## Crystals that contain iron: calculated density and volume per atom

The following table gives the density and volume per atom of 8 crystals that contain iron, as calculated with PBE in the unnamed plane-wave code. The mean atomic mass given in the table was not a result of the calculations but followed directly from the chemical formula.

| crystal | structure | density (g/cm³) | mean atomic mass (u) | volume per atom (Å³) |
|---|---|---|---|---|
| FeH2O | P4/mmm | 3.4 | 18.46 | 9.0 |
| Ga3FeO6 | R3 | 5.9 | 36.10 | 10.2 |
| FeNi3 | P6/mmm | 8.0 | 57.98 | 12.1 |
| FeSi | rock salt | 5.3 | 41.97 | 13.1 |
| Fe3Pt2 | P-6m2 | 13.5 | 111.54 | 13.7 |
| FePt3 | P-6m2 | 17.9 | 160.27 | 14.9 |
| Fe4Si | P6/mmm | 4.8 | 50.29 | 17.5 |
| Cd3Fe | Cu3Au type | 8.7 | 98.27 | 18.7 |

The highest density in the table was found for FePt3 (17.9 g/cm³), the lowest for FeH2O (3.4 g/cm³). In most cases, a higher density was accompanied by a higher mean atomic mass. A comparison of Ga3FeO6 and Fe4Si gave a contrary result: Ga3FeO6 had a higher density (5.9 g/cm³, against 4.8 g/cm³ for Fe4Si), but its mean atomic mass was lower (36.10 u, against 50.29 u). Fe4Si was less dense than Ga3FeO6 even though its atoms were heavier. The explanation was the volume per atom, which was 17.5 Å³ for Fe4Si compared with 10.2 Å³ for Ga3FeO6.